## Results for point defects in crystals that contain carbon: maximum gap near the Fermi level, distance to the site's neighbours and change in volume per atom

Calculated maximum gap near the Fermi level, distance to the site's neighbours and change in volume per atom for 6 point defects in crystals that contain carbon are tabulated here. Method: LDA, program: GPAW.

| crystal | crystal structure | defect | max. gap near the Fermi level (eV) | mean distance to neighbours (Å) | change in volume (%) |
|---|---|---|---|---|---|
| C | I4/mmm | B-doped, cell of 32 atoms | 1.912 | 1.59 | 0.9 |
| GeC7 | P-43m | P-doped, cell of 64 atoms | 2.318 | 1.72 | −0.8 |
| Si4SnC5 | Cm | B-doped, cell of 30 atoms | 1.026 | 1.93 | 1.3 |
| SiC | P6_3mc | 4.17% Ge | 0.251 | 2.15 | 3.5 |
| TiGeC2 | P6_3mc | In-doped, cell of 32 atoms | 0.659 | 2.16 | 1.9 |
| Al4CO4 | Cmc2_1 | 12.5% S | 1.808 | 2.20 | 4.8 |

As a rule, though not without exceptions, a crystal with a larger maximum gap near the Fermi level has a smaller change in volume per atom. Not every pair follows this. For Al4CO4 with 12.5% S the maximum gap near the Fermi level is 1.808 eV, for In-doped TiGeC2 it is 0.659 eV, yet the change in volume per atom of Al4CO4 with 12.5% S, at 4.8 %, is larger than the 1.9 % of In-doped TiGeC2. Of all entries, P-doped GeC7 has the largest maximum gap near the Fermi level at 2.318 eV, while SiC with 4.17% Ge has the smallest at 0.251 eV.